The table below lists the mean nearest-neighbour distance, shear modulus and Debye temperature of 16 crystals that contain tantalum, calculated with PET-OMAD-S in UPET 0.3.1.

<table>
<tr><th>crystal</th><th>mean nearest-neighbour distance (Å)</th><th>shear modulus (GPa)</th><th>elastic Debye temperature (K)</th></tr>
<tr><td>Ta2NbN3 (Imm2)</td><td>2.208</td><td>197.8</td><td>587.1</td></tr>
<tr><td>TaMoC2 (Imm2)</td><td>2.191</td><td>177.6</td><td>585.5</td></tr>
<tr><td>Hf4TaC5 (R-3m)</td><td>2.276</td><td>170.3</td><td>515.9</td></tr>
<tr><td>Ta2NbN3 (P-6)</td><td>2.077</td><td>167.6</td><td>546.7</td></tr>
<tr><td>HfTa2C3 (Immm)</td><td>2.230</td><td>162.1</td><td>499.6</td></tr>
<tr><td>HfTaN (P31m)</td><td>2.176</td><td>118.0</td><td>388.5</td></tr>
<tr><td>TiTaAl2Ru4 (R-3m)</td><td>2.613</td><td>113.9</td><td>460.0</td></tr>
<tr><td>TiTaSi2 (P-6m2)</td><td>2.650</td><td>72.3</td><td>409.1</td></tr>
<tr><td>TaSi (Cmmm)</td><td>2.578</td><td>69.1</td><td>332.6</td></tr>
<tr><td>Ta5SbAs3 (Cm)</td><td>2.656</td><td>68.5</td><td>293.6</td></tr>
<tr><td>Ta3WMo2 (Amm2)</td><td>2.715</td><td>65.8</td><td>272.1</td></tr>
<tr><td>TaNbSb2 (Pc)</td><td>2.768</td><td>65.4</td><td>304.0</td></tr>
<tr><td>ScTaO4 (C2/c)</td><td>1.942</td><td>64.5</td><td>445.2</td></tr>
<tr><td>TaNbP2 (P4/mmm)</td><td>2.511</td><td>56.0</td><td>337.1</td></tr>
<tr><td>TaAl3 (P4/mmm)</td><td>2.803</td><td>35.4</td><td>304.2</td></tr>
<tr><td>Ta3Mo (Fm-3m)</td><td>2.802</td><td>34.6</td><td>195.6</td></tr>
</table>

TaAl3 shows the largest mean nearest-neighbour distance in the set, 2.803 Å, while the smallest mean nearest-neighbour distance, 1.942 Å, is found for ScTaO4. The data suggest an inverse tendency: where the mean nearest-neighbour distance is larger, the Debye temperature is usually lower. An exception is Ta2NbN3 (Imm2). Its mean nearest-neighbour distance (2.208 Å) is larger than that of ScTaO4 (1.942 Å), yet its Debye temperature, 587.1 K, is higher than the 445.2 K of ScTaO4.